Crystals of space group P4/nmm: density and volume per atom

The density and volume per atom given here for 13 crystals of space group P4/nmm came from optB88-vdW calculations run in VASP. Mean atomic masses were taken from the formulas, not from the calculations.

```
crystal  density (g/cm³)  volume per atom (Å³)  mean atomic mass (u)
MoSO                5.64                 14.13                  48.0
SnSO                5.66                 16.31                  55.6
TiCu                6.47                 14.29                  55.7
BaAlGeF             4.77                 22.26                  64.0
AlSb                5.22                 23.68                  74.4
BaGaGeF             5.53                 22.42                  74.7
PtSO               10.29                 13.08                  81.0
CuI                 5.88                 26.91                  95.2
RbCdSb              5.15                 34.36                 106.5
PbO                 8.97                 20.65                 111.6
AgI                 6.14                 31.74                 117.4
InSb                6.84                 28.71                 118.3
Bi                  9.92                 34.98                 209.0
```

The largest volume per atom in the table belonged to Bi (34.98 Å³), the smallest to PtSO (13.08 Å³). A higher mean atomic mass tended to go with a larger volume per atom in this table. An example that did not follow was PtSO against SnSO. The mean atomic mass was 81.0 u for PtSO and 55.6 u for SnSO, yet the volume per atom of PtSO (13.08 Å³) was smaller than that of SnSO (16.31 Å³). Averaged over the 3 crystals that contain sulfur, the volume per atom was 14.51 Å³. For the remaining crystals the mean was 26.00 Å³.